Results for crystals of space group P4/mmm: Fermi velocity, mean nearest-neighbour distance and maximum atomic spin moment

Calculations with PBEsol in VASP yield the Fermi velocity, mean nearest-neighbour distance and maximum atomic spin moment of 6 crystals of space group P4/mmm, which the table collects. Mean atomic masses are given by the formula of each crystal and are not calculated results.

| crystal | mean Fermi velocity (×10⁵ m/s) | mean nearest-neighbour distance (Å) | mean atomic mass (u) | max. spin moment of an atom (μB) |
|---|---|---|---|---|
| ZnFeO2 | 2.116 | 2.11 | 38.3 | 3.606 |
| Mn2CoPt | 3.442 | 2.52 | 91.0 | 3.387 |
| CoAg | 2.817 | 2.64 | 83.4 | 1.762 |
| ScVZn2 | 2.039 | 2.69 | 56.7 | 1.348 |
| CaNiO2 | 2.481 | 2.02 | 32.7 | 0.367 |
| Al2CoRh | 3.447 | 2.49 | 54.0 | 0.206 |

The mean atomic mass and the mean nearest-neighbour distance mostly rise together: crystals with a higher mean atomic mass usually show a larger mean nearest-neighbour distance. The tendency does not hold for Mn2CoPt and ScVZn2. Although Mn2CoPt has a higher mean atomic mass (91.0 u, compared with 56.7 u), its mean nearest-neighbour distance is smaller: 2.52 Å against 2.69 Å. Of the crystals in the table, ScVZn2 has the largest mean nearest-neighbour distance, 2.69 Å, and CaNiO2 the smallest mean nearest-neighbour distance, 2.02 Å.